Films that contain oxygen: mean nearest-neighbour distance, ionisation energy, electron affinity and band gap

The table below lists the mean nearest-neighbour distance, ionisation energy, electron affinity and band gap of 12 films that contain oxygen, all calculated with r2SCAN in the unnamed plane-wave code.

```
crystal           crystal structure    film  mean nearest-neighbour distance (Å)  ionisation energy (eV)  electron affinity (eV)  band gap (eV)
PbO2(100)                      Pbcn   5.1 Å                                 2.04                    7.70                   6.783          0.918
ZrGeO4(010)                    Cmmm  16.9 Å                                 1.93                    7.44                   5.865          1.573
Mg2V2O7(110)                   C2/m   5.0 Å                                 1.76                    7.82                   4.660          3.164
TiO2(100)                      C2/m  11.5 Å                                 1.84                    7.82                   4.611          3.207
TaBO4(100)                 I4_1/amd   9.3 Å                                 1.56                    7.58                   4.143          3.435
ScInCu2O4(11-20)              P-3m1   4.9 Å                                 1.87                    4.30                   3.627          0.673
Zn2GaNO2(100)                Cmc2_1   4.8 Å                                 1.90                    5.55                   3.505          2.048
BaNiO3(11-20)                P6_3mc   5.6 Å                                 2.00                    4.71                   3.237          1.478
ThSiO4(110)                I4_1/amd  10.1 Å                                 1.75                    7.27                   2.533          4.739
KBrO3(11-20)                    R3m  17.8 Å                                 1.89                    6.64                   2.257          4.379
CaO2(010)                      C2/c   3.5 Å                                 1.74                    5.47                   1.997          3.476
Li2O(001)                      Pnma   8.7 Å                                 1.88                    3.90                   0.869          3.034
```

Crystals with a larger band gap mostly have a smaller mean nearest-neighbour distance. One case that goes against this is KBrO3(11-20) compared with Mg2V2O7(110). With a band gap of 4.379 eV against 3.164 eV, KBrO3(11-20) has the larger band gap, but its mean nearest-neighbour distance of 1.89 Å is larger than the 1.76 Å of Mg2V2O7(110). ThSiO4(110) comes out with the largest band gap in the table, 4.739 eV, while ScInCu2O4(11-20) has the smallest, 0.673 eV.